For 16 crystals of space group R3m, the Young's modulus, longitudinal speed of sound and elastic constant C13 were calculated with PET-OMAD-S in UPET. The results are listed in the table below.

```
crystal	Young's modulus (GPa)	longitudinal speed of sound (km/s)	C13 (GPa)
SiSn2Pb5	31.6	2.578	23
Ge4SnTe2S3	47.7	3.484	31
ZnCd2HgSe2S2	48.6	3.714	41
Si5Ge3Sn2	77.6	5.000	46
VWAsC	187.9	5.315	165
CuGePS	96.0	5.456	53
Zn3Be2TeS4	95.6	5.461	42
HfTaVC2	323.5	5.684	117
ScInN2	121.9	6.113	90
Hf3VC2N2	400.6	6.218	157
Si5Ge4C	121.8	6.263	48
YSc2Ga2N5	209.8	7.169	94
YSc2GaN4	234.1	7.504	94
ZrSiGe4N8	303.8	8.106	124
B5As2PN2	225.3	8.293	71
YSc2Al2N5	334.2	9.003	79
```

No crystal in the table exceeds the elastic constant C13 of VWAsC, which is 165 GPa, and none falls below that of SiSn2Pb5, which is 23 GPa. Crystals with a higher Young's modulus tend to have a higher elastic constant C13. Compare YSc2Al2N5 (Young's modulus 334.2 GPa, elastic constant C13 79 GPa) with VWAsC (Young's modulus 187.9 GPa, elastic constant C13 165 GPa). The Young's modulus is higher for YSc2Al2N5, but the elastic constant C13 is lower, contrary to the tendency. The mean elastic constant C13 is 146 GPa for the 3 crystals that contain vanadium and 64 GPa for all others.